# Table of minimum direct gap, mean nearest-neighbour distance and density for a set of crystals that contain nitrogen

This table brings together the minimum direct gap, mean nearest-neighbour distance and density of 10 crystals that contain nitrogen. The numbers come from calculations with LAK in VASP.

```
crystal	minimum direct gap (eV)	mean nearest-neighbour distance (Å)	density (g/cm³)
ScN (NiAs type)	0.6	2.2944	4.1
AlIn2N3 (P3m1)	0.9	2.0328	5.8
Al3BN4 (P3m1)	5.1	1.7651	3.3
GaIn3N4 (P3m1)	0.5	2.0987	6.5
GaBPN (P3m1)	1.0	1.7928	4.3
GaIn4BN6 (P3)	0.8	1.8917	6.5
KCSN (Pbcm)	4.6	1.7309	2.0
NaGeNO (R3m)	0.9	1.8760	2.9
Al2GaB3N6 (P3m1)	4.5	1.6668	3.9
YAlN2 (P3m1)	3.1	1.9874	4.1
```

On the whole, the mean nearest-neighbour distance and the minimum direct gap run against each other: where the mean nearest-neighbour distance is larger, the minimum direct gap tends to be smaller. Compare Al3BN4 with Al2GaB3N6: the mean nearest-neighbour distance is larger for Al3BN4 (1.7651 Å against 1.6668 Å), while the minimum direct gap is larger (5.1 eV against 4.5 eV).